**Elastic constant C11, maximum zone-centre phonon frequency without LO shift and elastic constant C12 of crystals of space group R3m that contain arsenic**

This table covers 19 crystals of space group R3m that contain arsenic. For each one it gives the elastic constant C11, maximum zone-centre phonon frequency without LO shift and elastic constant C12. We calculated these with PET-OMat-S, using UPET.

| crystal | C11 (GPa) | max. phonon at Γ, no LO shift (cm⁻¹) | C12 (GPa) |
|---|---|---|---|
| MgRhAs2 | 67 | 250 | 89.69 |
| AlIn3Sb3As | 70 | 199 | 35.30 |
| Ga2In3Sb4As | 72 | 228 | 27.07 |
| GaIn4Sb2As3 | 78 | 232 | 29.24 |
| In4SbAsP2 | 81 | 296 | 29.21 |
| GaIn3SbAs3 | 88 | 233 | 30.72 |
| In5As4P | 91 | 294 | 31.46 |
| In7As3P4 | 98 | 306 | 33.77 |
| Al4InSb2As3 | 99 | 353 | 34.54 |
| Al5Sb2As2P | 107 | 419 | 35.02 |
| Al4HgAs4Se | 111 | 379 | 37.55 |
| Al7Sb2As2P3 | 115 | 432 | 38.02 |
| Ga5As4P | 123 | 343 | 36.42 |
| AlBBiAs | 129 | 579 | 38.74 |
| Ga5As2P3 | 133 | 362 | 39.66 |
| Al7As5P2 | 134 | 439 | 43.64 |
| Al2Ga3As2P3 | 137 | 435 | 42.23 |
| Al4Ga3As2N5 | 190 | 790 | 58.20 |
| Ga5AsN4 | 211 | 645 | 70.32 |

Crystals with a higher elastic constant C11 mostly have a higher maximum zone-centre phonon frequency without LO shift as well. This is a trend, not a strict rule. The trend does not hold for Ga5As4P and Al5Sb2As2P. Ga5As4P has an elastic constant C11 of 123 GPa and Al5Sb2As2P one of 107 GPa. Still, the maximum zone-centre phonon frequency without LO shift of Ga5As4P is lower: 343 cm⁻¹ against 419 cm⁻¹. 8 crystals in the table contain indium. Their mean maximum zone-centre phonon frequency without LO shift is 268 cm⁻¹. The other crystals have a mean maximum zone-centre phonon frequency without LO shift of 461 cm⁻¹. Al4Ga3As2N5 has the highest maximum zone-centre phonon frequency without LO shift in the table, at 790 cm⁻¹. AlIn3Sb3As has the lowest maximum zone-centre phonon frequency without LO shift, at 199 cm⁻¹.